This table gives calculated electron affinity, ionisation energy and band gap of 10 films that contain hydrogen. The calculations were done with HSE06 in VASP 6.6.1. All structures were taken from an earlier relaxation with PBE.

| crystal | crystal structure | film | electron affinity (eV) | ionisation energy (eV) | band gap (eV) |
|---|---|---|---|---|---|
| RbBH4(001) | F-43m | 7.0 Å | 0.8 | 7.53 | 6.69 |
| BaHCl(100) | P4/nmm | 4.4 Å | 1.3 | 6.43 | 5.13 |
| Li2HIO(001) | Pnma | 9.9 Å | 1.8 | 6.49 | 4.73 |
| LiMgH3(11-20) | R3c | 9.9 Å | 2.1 | 6.10 | 4.02 |
| LiCuH2(110) | I-42d | 9.0 Å | 2.2 | 5.08 | 2.84 |
| AgHF2(10-10) | R-3m | 8.9 Å | 4.9 | 7.66 | 2.73 |
| SrH2(111) | – | 10 Å, H at the surface | 2.2 | 4.76 | 2.59 |
| Sr4HN2F(11-20) | – | 8 Å, H at the surface | 1.4 | 2.80 | 1.44 |
| Ca2HN(11-20) | P-3m1 | 5.3 Å | 1.7 | 2.91 | 1.22 |
| Ge3H(0001) | – | 10 Å, H-capped, H at the surface | 4.0 | 4.73 | 0.76 |

Most crystals with a higher ionisation energy also have a larger band gap, with some exceptions. AgHF2(10-10) and BaHCl(100) go against this. AgHF2(10-10) has the higher ionisation energy (7.66 eV against 6.43 eV), yet its band gap, 2.73 eV, is smaller than that of BaHCl(100), 5.13 eV. AgHF2(10-10) and Sr4HN2F(11-20) mark the two ends of the range in ionisation energy, with 7.66 eV and 2.80 eV.